We calculated the ionisation energy and mean nearest-neighbour distance of 13 sheets that contain chlorine at the LDA level with VASP 6.6.1. The values are listed in the table below.

| crystal | form | ionisation energy (eV) | mean nearest-neighbour distance (Å) |
|---|---|---|---|
| CrClO | single layer | 5.46 | 2.056 |
| NiCl2 | single layer | 6.23 | 2.324 |
| Cd2I3Cl | single layer | 6.35 | 2.818 |
| Cd2I2BrCl | single layer | 6.39 | 2.755 |
| CrCl3 | single layer | 6.43 | 2.296 |
| ZrHfN2Cl2 | single layer | 6.77 | 2.298 |
| Cd2Br3Cl | single layer | 7.31 | 2.688 |
| Bi2BrClO2 | single layer | 7.34 | 2.557 |
| HgCl2 | single layer | 7.68 | 2.485 |
| ZnCl2 | single layer | 7.82 | 2.419 |
| ZnCd2Cl6 | single layer | 7.94 | 2.471 |
| CdCl2 | parallel, Cl over Cd | 7.99 | 2.602 |
| MgCl2 | single layer | 8.33 | 2.467 |

Within this set, the ionisation energy shows no systematic dependence on the mean nearest-neighbour distance.